Crystals that contain oxygen and their formation energy and density of states near the Fermi level

Listed here are 10 crystals that contain oxygen together with their formation energy and density of states near the Fermi level. The calculations used PBEsol as implemented in GPAW 26.7.0. The mean atomic mass is not a calculated result. It follows from the formula.

| crystal | formation energy (eV/atom) | DOS within 0.2 eV of the Fermi level (states/eV per atom) | mean atomic mass (u) |
|---|---|---|---|
| NaAuH2O2 (Pm) | -0.6839 | 0.11 | 42.33 |
| Zn2SnO3 (I4/mmm) | -1.0083 | 0.13 | 49.58 |
| Ba2TiTaO6 (P4/mmm) | -3.1091 | 0.21 | 59.95 |
| Sr2TaSnO6 (P4/mmm) | -2.5968 | 0.22 | 57.09 |
| PtSnBi2O6 (R-3) | -0.9927 | 0.28 | 82.77 |
| Sr2CuWO6 (I4/m) | -2.3030 | 0.31 | 51.86 |
| AuMo2BiO6 (Pmm2) | -1.3280 | 0.41 | 69.38 |
| Mo3SiO4 (Imm2) | -1.0472 | 0.57 | 47.49 |
| ZnCu2SnO4 (P-3m1) | -0.8425 | 0.57 | 46.90 |
| Hf2TiP2O (I4/mmm) | -1.4600 | 0.72 | 80.47 |

In this table, density of states near the Fermi level and mean atomic mass show no clear relation. Of all entries, Hf2TiP2O has the highest density of states near the Fermi level (0.72 states/eV per atom) and NaAuH2O2 the lowest (0.11 states/eV per atom).